**Ionisation energy, band gap and electron affinity for a set of films that contain indium**

Each row is one of 18 films that contain indium. The columns give the ionisation energy, band gap and electron affinity. These were calculated in VASP 6.6.1 with PBE+D3(BJ). The geometries used here were relaxed with another method, PBEsol.

```
crystal             crystal structure                     film  ionisation energy (eV)  band gap (eV)  electron affinity (eV)
InAs(10-10)                  wurtzite                   11.2 Å                    4.84            0.6                   4.229
In5Sb2As3(110)                      –  11 Å, Sb at the surface                    4.43            0.4                   3.987
GaIn2Sb3(11-20)                  P3m1                    9.0 Å                    4.54            0.7                   3.872
Ga2In3As2P3(11-20)                R3m                    8.2 Å                    5.10            1.2                   3.898
GaInSb2(11-20)                   P3m1                    8.9 Å                    4.74            0.9                   3.806
AlInO3(11-20)                     R3c                   10.3 Å                    6.60            1.9                   4.702
AlIn2As3(100)                    Imm2                    8.4 Å                    5.04            1.2                   3.890
In2AsN(110)                         –    9 Å, N at the surface                    4.79            0.2                   4.617
GaInSbAs(11-20)                   R3m                    8.6 Å                    4.70            0.9                   3.830
GaInAs2(11-20)                    R3m                    8.3 Å                    4.93            1.0                   3.892
AlInAsP(11-20)                   P3m1                    8.2 Å                    5.45            1.7                   3.785
In2AsP(110)                         –    9 Å, P at the surface                    5.09            0.9                   4.162
Ga2InSb2As(11-20)                P3m1                    4.3 Å                    4.87            1.1                   3.747
AlGaInN3(010)                      Cm                    9.7 Å                    5.43            1.2                   4.221
Ga3InP4(010)                       Cm                    7.8 Å                    5.31            1.3                   4.061
InTe(010)                        C2/m                    6.7 Å                    4.75            0.2                   4.581
AlIn2Sb2P(010)                     Cm                    8.8 Å                    4.93            1.0                   3.919
In2SbAs(110)                        –   9 Å, Sb at the surface                    4.42            0.7                   3.768
```

The ionisation energy is highest for AlInO3(11-20) (6.60 eV) and lowest for In2SbAs(110) (4.42 eV). The band gap and the ionisation energy tend to rise together. A larger band gap mostly goes with a higher ionisation energy. Compare GaIn2Sb3(11-20) and In2AsN(110). GaIn2Sb3(11-20) has a larger band gap, 0.7 eV against 0.2 eV. Yet its ionisation energy is lower, 4.54 eV against 4.79 eV. The trend likewise fails for GaInSbAs(11-20) and InAs(10-10). With 0.9 eV, GaInSbAs(11-20) has a larger band gap than InAs(10-10) at 0.6 eV. But GaInSbAs(11-20) has a lower ionisation energy: 4.70 eV against 4.84 eV. Mean ionisation energy of the 5 crystals that contain aluminium: 5.49 eV. Mean ionisation energy of the others: 4.81 eV.